For 8 crystals that contain lanthanum, the minimum direct gap and mean nearest-neighbour distance were calculated with CP2K 2026.2 at the PBEsol level. The results are given in the table.

| crystal | minimum direct gap (eV) | mean nearest-neighbour distance (Å) |
|---|---|---|
| LaAl2InO6 (R32) | 1.851 | 1.9807 |
| La2TaNbO8 (P2) | 3.724 | 2.0003 |
| LaTaO4 (I-4m2) | 3.064 | 2.0272 |
| LaAl2BiO6 (P4/mmm) | 3.157 | 2.0507 |
| LaScGa2O6 (P4/mmm) | 2.466 | 2.0535 |
| LaLuO3 (Pnma) | 4.489 | 2.2300 |
| LaCuSe2 (R-3m) | 2.121 | 2.4421 |
| La2Se3 (P-3m1) | 1.565 | 2.9893 |

Within this table, the minimum direct gap shows no recognisable trend with the mean nearest-neighbour distance. The largest minimum direct gap in the table is found for LaLuO3 (4.489 eV), and the smallest for La2Se3 (1.565 eV). The mean nearest-neighbour distance of LaAl2InO6, 1.9807 Å, is close to that of La2TaNbO8, 2.0003 Å. The minimum direct gap, however, is 1.851 eV for LaAl2InO6 and 3.724 eV for La2TaNbO8.